## Crystals with the antifluorite structure, with calculated maximum zone-centre phonon frequency without LO shift, minimum optical phonon frequency, Fermi velocity and volume per atom

Here you will find 10 crystals with the antifluorite structure, each with its maximum zone-centre phonon frequency without LO shift, minimum optical phonon frequency, Fermi velocity and volume per atom. None of these values are measured. They come from r2SCAN calculations run in GPAW.

| crystal | max. phonon at Γ, no LO shift (cm⁻¹) | min. optical phonon at Γ (cm⁻¹) | mean Fermi velocity (×10⁵ m/s) | volume per atom (Å³) |
|---|---|---|---|---|
| Al2Cu | 287 | 268.21 | 11.902 | 15.8 |
| In2Ni | 180 | 139.69 | 10.101 | 19.5 |
| In2Si | 172 | 104.64 | 9.110 | 25.0 |
| In2Ge | 115 | 97.71 | 8.954 | 26.3 |
| Ag2Pb | 119 | 80.87 | 10.621 | 24.4 |
| Zn2Si | 239 | 135.30 | 10.161 | 16.6 |
| Al2Ni | 318 | 280.07 | 9.240 | 15.0 |
| Mg2Sb | 185 | 168.38 | 7.851 | 26.9 |
| Al2Pb | 155 | 140.94 | 9.270 | 26.7 |
| Al2Au | 263 | 230.77 | 11.309 | 18.2 |

Mg2Sb has the largest volume per atom in the table, at 26.9 Å³. The smallest volume per atom belongs to Al2Ni, at 15.0 Å³. Across the table, a larger volume per atom tends to go with a lower maximum zone-centre phonon frequency without LO shift.

Mg2Sb and Ag2Pb are an example where the tendency fails: the volume per atom of Mg2Sb is larger (26.9 Å³ against 24.4 Å³), and still its maximum zone-centre phonon frequency without LO shift, 185 cm⁻¹, is higher than the 119 cm⁻¹ found for Ag2Pb. The mean volume per atom is 18.9 Å³ among the 4 crystals that contain aluminium and 23.1 Å³ among the others.